**Maximum atomic spin moments for a set of crystals that contain tin**

Calculations with r2SCAN+rVV10 in VASP gave the maximum atomic spin moments of 11 crystals that contain tin, which are listed in the table. Before these calculations, all structures were relaxed with PBE+D3(BJ). Unlike the other columns, the mean atomic mass came directly from the formula of each crystal.

| crystal | structure | mean atomic mass (u) | max. spin moment of an atom (μB) |
|---|---|---|---|
| VSnSeS3 | P3m1 | 57.47 | 1.360 |
| VSnSeS3 | P2_1/m | 57.47 | 1.293 |
| CuSn3O4 | P4mm | 60.46 | 0.579 |
| VSnSe2S2 | P3m1 | 65.29 | 1.384 |
| VSn2Se3S3 | Cm | 69.05 | 1.294 |
| ReSnS4 | P2_1/m | 72.19 | 0.848 |
| VSnSe4 | P-3m1 | 80.92 | 1.526 |
| VSnSe4 | P2/m | 80.92 | 1.393 |
| VSnSe4 | C2/m | 80.92 | 1.437 |
| VSn2Se6 | P-3m1 | 84.69 | 1.658 |
| VSnTe4 | P-3m1 | 113.34 | 1.939 |

Of all entries, VSnTe4 had the largest maximum atomic spin moment, at 1.939 μB, and CuSn3O4 the smallest, at 0.579 μB. A higher mean atomic mass tended to go with a larger maximum atomic spin moment in this table. An example that did not follow was ReSnS4 against VSnSeS3 (P3m1). The mean atomic mass was 72.19 u for ReSnS4 and 57.47 u for VSnSeS3 (P3m1), yet the maximum atomic spin moment of ReSnS4 (0.848 μB) was smaller than that of VSnSeS3 (P3m1) (1.360 μB).

Calculations of this kind do not show whether a crystal can be made, and some of the crystals here exist only on paper.